## Density of states near the Fermi level and mean nearest-neighbour distance of sheets that contain iodine

Here we compare 8 sheets that contain iodine by their density of states near the Fermi level and mean nearest-neighbour distance. Every value comes from a PBEsol calculation in VASP.

| crystal | DOS within 0.2 eV of the Fermi level (states/eV per atom) | mean nearest-neighbour distance (Å) |
|---|---|---|
| LaNdI4 | 1.1 | 3.3154 |
| SbI2 | 0.4 | 3.2705 |
| FeICl | 0.9 | 2.5641 |
| WPI | 0.6 | 2.5492 |
| Ni2AsI | 1.4 | 2.3991 |
| CrCoS2I2 | 0.3 | 2.3917 |
| La2CIBrN | 0.2 | 2.2791 |
| Lu2CIBrN | 0.2 | 2.1370 |

- LaNdI4 and SbI2 have nearly the same mean nearest-neighbour distance, 3.3154 Å and 3.2705 Å, but clearly different densities of states near the Fermi level, 1.1 states/eV per atom and 0.4 states/eV per atom.
- Where the mean nearest-neighbour distance is larger, the density of states near the Fermi level tends to be higher too.
- The trend does not hold for SbI2 and Ni2AsI. The mean nearest-neighbour distance of SbI2 (3.2705 Å) exceeds that of Ni2AsI (2.3991 Å), while the density of states near the Fermi level of SbI2 (0.4 states/eV per atom) is lower than the 1.4 states/eV per atom of Ni2AsI.